Calculated formation energies for crystals that contain palladium

Below you'll find the formation energies of 14 crystals that contain palladium. Everything was calculated in GPAW 26.7.0 at the LDA level. The mean atomic mass is fixed by the formula alone and isn't an output of the calculations.

```
crystal      structure  mean atomic mass (u)  formation energy (eV/atom)
Au2PdPt          P-6m2                173.86                       0.029
InAgAuPd         F-43m                131.52                      -0.258
LaPd3       Cu3Au type                114.54                      -0.780
YPd2Sn         Heusler                105.11                      -0.912
YPd3        Cu3Au type                102.04                      -0.892
In3NiPd           P3m1                101.91                      -0.371
PdPtAs4         P2_1/c                100.20                      -0.463
PdPtSi2             Cc                 89.42                      -0.678
PdSe2             Pa-3                 88.12                      -0.305
ZnPd              R-3m                 85.90                      -0.425
MnPdSi           P-62m                 63.15                      -0.345
Mn4Ni3Pd         Im-3m                 62.78                       0.205
Al2Pd     antifluorite                 53.46                      -0.650
Ni2PdSi3          P4mm                 51.34                      -0.519
```

Mn4Ni3Pd has the highest formation energy here, 0.205 eV/atom. At the other end is YPd2Sn, with -0.912 eV/atom. There's no obvious trend connecting mean atomic mass with formation energy in these data.